# Surface energy and mean nearest-neighbour distance of films that contain molybdenum

The surface energy and mean nearest-neighbour distance shown for these 17 films that contain molybdenum come from SevenNet-l3i5 calculations run in SevenNet 0.13.0.

| crystal | crystal structure | film | surface energy (J/m²) | mean nearest-neighbour distance (Å) |
|---|---|---|---|---|
| Pt2Mo(001) | Immm | 16.7 Å | 2.0 | 2.738 |
| ZrTaMo(010) | Cmmm | 6.9 Å | 1.5 | 2.712 |
| NbMo(100) | Cmmm | 8.1 Å | 2.5 | 2.694 |
| WMo(100) | Cmmm | 9.4 Å | 4.4 | 2.674 |
| MoSiGe(110) | I4mm | 4.6 Å | 1.2 | 2.599 |
| W2MoSi6(001) | C222 | 19.9 Å | 1.4 | 2.542 |
| W2MoSi4Ge2(010) | Imm2 | 4.9 Å | 2.0 | 2.516 |
| CrAlMo(110) | I4mm | 4.3 Å | 1.9 | 2.470 |
| TiMoP2(010) | Imm2 | 9.9 Å | 2.0 | 2.432 |
| NiMoSi(110) | half-Heusler | 9.9 Å | 2.0 | 2.380 |
| HfMoCN(11-20) | P3m1 | 8.9 Å | 2.0 | 2.103 |
| Mo2C(010) | Pbcn | 6.1 Å | 2.9 | 2.046 |
| TiMoN2(11-20) | P-6m2 | 4.3 Å | 2.2 | 2.038 |
| CrMo3C2N2(11-20) | P-6m2 | 7.1 Å | 2.6 | 2.036 |
| CrMo3N4(11-20) | P-6m2 | 4.2 Å | 1.8 | 1.999 |
| WMoN2(11-20) | P3m1 | 7.4 Å | 1.3 | 1.990 |
| MoSi2C3(010) | Imm2 | 9.6 Å | 1.7 | 1.871 |

Pt2Mo(001) has the largest mean nearest-neighbour distance in the table (2.738 Å). The smallest belongs to MoSi2C3(010) (1.871 Å). In this table, the surface energy and the mean nearest-neighbour distance show no clear relation.